Table of density and volume per atom for crystals that contain lanthanum

The following table holds calculated values of the density and volume per atom for 11 crystals that contain lanthanum. The calculations were done with WC in GPAW. Unlike the other columns, the mean atomic mass follows from the formula and not from the calculations.

| crystal | structure | density (g/cm³) | mean atomic mass (u) | volume per atom (Å³) |
|---|---|---|---|---|
| LaCo2Ge2 | I4/mmm | 7.995 | 80.41 | 16.700 |
| LaRhGe3 | I4mm | 7.812 | 91.94 | 19.543 |
| LaCu2 | P6/mmm | 7.363 | 88.67 | 19.997 |
| LaAu3 | Fm-3m | 13.950 | 182.45 | 21.718 |
| Ba2LaTaO6 | Pmm2 | 6.437 | 69.05 | 17.812 |
| LaAgO3 | cubic perovskite | 7.430 | 58.96 | 13.176 |
| LaAlO3 | cubic perovskite | 6.570 | 42.78 | 10.812 |
| LaN | rock salt | 6.997 | 76.46 | 18.145 |
| LaCu2Ge2 | I4/mmm | 7.703 | 82.25 | 17.730 |
| LaBi3 | Cu3Au type | 10.527 | 191.46 | 30.200 |
| LaLuO3 | P3m1 | 8.388 | 72.38 | 14.328 |

Of all crystals listed, LaAu3 has the highest density, at 13.950 g/cm³, and Ba2LaTaO6 the lowest, at 6.437 g/cm³. A tendency can be seen for the density to be higher where the mean atomic mass is higher.

This does not hold for LaCu2 and LaLuO3. The mean atomic mass of LaCu2 is higher (88.67 u against 72.38 u), but its density is lower, at 7.363 g/cm³ against 8.388 g/cm³. For LaCu2 a volume per atom of 19.997 Å³ is found, compared with 14.328 Å³ for LaLuO3. Density being the mean atomic mass over the volume per atom, this larger volume accounts for LaCu2 being less dense than LaLuO3 despite its heavier atoms.